Calculated volume per atom and density of states near the Fermi level of crystals that contain antimony

Here we collect calculated values of the volume per atom and density of states near the Fermi level for 11 crystals that contain antimony. Every value comes from PBEsol calculations run in Quantum ESPRESSO 7.5.

| crystal | volume per atom (Å³) | DOS within 0.2 eV of the Fermi level (states/eV per atom) |
|---|---|---|
| SbO2 (fluorite) | 12.1 | 0.488 |
| Al2B2SbN3 (Amm2) | 14.2 | 0.173 |
| SbO2 (I4_1/amd) | 15.5 | 0.231 |
| WMoSbP3 (Cm) | 16.0 | 0.179 |
| Ni2SbBr (P-6m2) | 17.1 | 0.479 |
| InBSbN (R3m) | 17.1 | 0.128 |
| Cu3Sn2Sb2 (Cm) | 19.7 | 0.376 |
| Cu3SbSe4 (I-42m) | 22.1 | 0.330 |
| Al3SbAs4 (P-43m) | 25.1 | 0.271 |
| InSb (I-4m2) | 26.7 | 0.406 |
| PdSnSb2 (R3m) | 29.9 | 0.403 |

Sorting the crystals by volume per atom does not bring any clear order to the density of states near the Fermi level. The volume per atom ranges from 12.1 Å³ for SbO2 (fluorite) up to 29.9 Å³ for PdSnSb2.